Computed densities of states near the Fermi level of crystals that contain gallium

Collected below are the densities of states near the Fermi level of 18 crystals that contain gallium, obtained from r2SCAN+rVV10 calculations carried out with VASP 6.6.1. Geometries were taken from an earlier relaxation with r2SCAN. Only the mean atomic mass is independent of the calculations. It is obtained from the formula of each crystal.

```json
[
  {"crystal": "GaRu3 (I4/mmm)", "mean atomic mass (u)": 93.23, "DOS within 0.2 eV of the Fermi level (states/eV per atom)": 1.114},
  {"crystal": "Sc2GaAg (P4/mmm)", "mean atomic mass (u)": 66.88, "DOS within 0.2 eV of the Fermi level (states/eV per atom)": 0.753},
  {"crystal": "GaSb (rock salt)", "mean atomic mass (u)": 95.74, "DOS within 0.2 eV of the Fermi level (states/eV per atom)": 0.547},
  {"crystal": "GaInAs2 (R-3m)", "mean atomic mass (u)": 83.60, "DOS within 0.2 eV of the Fermi level (states/eV per atom)": 0.540},
  {"crystal": "GaMo2C (P6_3/mmc)", "mean atomic mass (u)": 68.41, "DOS within 0.2 eV of the Fermi level (states/eV per atom)": 0.536},
  {"crystal": "LiGaNi3Cu3 (Amm2)", "mean atomic mass (u)": 55.42, "DOS within 0.2 eV of the Fermi level (states/eV per atom)": 0.513},
  {"crystal": "GaPt6Pb (P4/mmm)", "mean atomic mass (u)": 180.93, "DOS within 0.2 eV of the Fermi level (states/eV per atom)": 0.479},
  {"crystal": "YGa5Co (P4/mmm)", "mean atomic mass (u)": 70.92, "DOS within 0.2 eV of the Fermi level (states/eV per atom)": 0.252},
  {"crystal": "GaAu (Pnma)", "mean atomic mass (u)": 133.35, "DOS within 0.2 eV of the Fermi level (states/eV per atom)": 0.220},
  {"crystal": "MgGaAu2 (P6_3/mmc)", "mean atomic mass (u)": 121.99, "DOS within 0.2 eV of the Fermi level (states/eV per atom)": 0.206},
  {"crystal": "K2Ga2TeSO2 (Pmm2)", "mean atomic mass (u)": 51.16, "DOS within 0.2 eV of the Fermi level (states/eV per atom)": 0.155},
  {"crystal": "Ga2AsN (R3m)", "mean atomic mass (u)": 57.09, "DOS within 0.2 eV of the Fermi level (states/eV per atom)": 0.109},
  {"crystal": "Ga2CdSnO6 (P-6m2)", "mean atomic mass (u)": 46.66, "DOS within 0.2 eV of the Fermi level (states/eV per atom)": 0.094},
  {"crystal": "Ga2PN (R3m)", "mean atomic mass (u)": 46.11, "DOS within 0.2 eV of the Fermi level (states/eV per atom)": 0.061},
  {"crystal": "Ga2In2Sb3As (R3m)", "mean atomic mass (u)": 101.16, "DOS within 0.2 eV of the Fermi level (states/eV per atom)": 0.056},
  {"crystal": "AlGa2Sb2P (P3m1)", "mean atomic mass (u)": 73.49, "DOS within 0.2 eV of the Fermi level (states/eV per atom)": 0.029},
  {"crystal": "Ga2AsN (Pmn2_1)", "mean atomic mass (u)": 57.09, "DOS within 0.2 eV of the Fermi level (states/eV per atom)": 0.023},
  {"crystal": "Ga2SbAs (P3m1)", "mean atomic mass (u)": 84.03, "DOS within 0.2 eV of the Fermi level (states/eV per atom)": 0.018}
]
```

No crystal in the table exceeds GaRu3 in density of states near the Fermi level (1.114 states/eV per atom), and none falls below Ga2SbAs (0.018 states/eV per atom). Ordering the crystals by density of states near the Fermi level does not bring any clear order into their values of mean atomic mass. Of the crystals listed, 3 contain nitrogen. Their mean density of states near the Fermi level is 0.064 states/eV per atom, against 0.367 states/eV per atom for the remainder.